**Transverse speed of sound, mean nearest-neighbour distance and shear modulus of crystals of space group P1**

Below are calculated transverse speed of sound, mean nearest-neighbour distance and shear modulus for 11 crystals of space group P1. Method: MACE-MPA-0, program: MACE 0.3.16.

| crystal | transverse speed of sound (km/s) | mean nearest-neighbour distance (Å) | shear modulus (GPa) |
|---|---|---|---|
| NiPd5Sn8 | 1.84 | 2.7202 | 30 |
| Zn3Be3Te4Se2 | 2.40 | 2.4109 | 29 |
| Zr3HfTe2S2O4 | 2.24 | 2.2981 | 34 |
| Zr3Hf3O2 | 2.42 | 2.2511 | 58 |
| TiGe3As4O2 | 1.87 | 2.0880 | 15 |
| LuTaO4 | 2.67 | 1.9755 | 65 |
| Sc2Al3InN6 | 3.97 | 1.9508 | 64 |
| ZrTiV2O8 | 3.70 | 1.8873 | 63 |
| In4AsPO10 | 2.76 | 1.8388 | 42 |
| ScInSiSnO7 | 2.98 | 1.8371 | 42 |
| Li2In2SiGe3O12 | 3.13 | 1.7943 | 45 |

There is a rough inverse trend. A larger mean nearest-neighbour distance usually comes with a lower transverse speed of sound. This does not hold for Sc2Al3InN6 and ScInSiSnO7, though: the mean nearest-neighbour distance of Sc2Al3InN6 is larger (1.9508 Å compared with 1.8371 Å), yet its transverse speed of sound is higher than that of ScInSiSnO7 (3.97 km/s compared with 2.98 km/s). NiPd5Sn8 has the largest mean nearest-neighbour distance in the table at 2.7202 Å, and Li2In2SiGe3O12 the smallest at 1.7943 Å.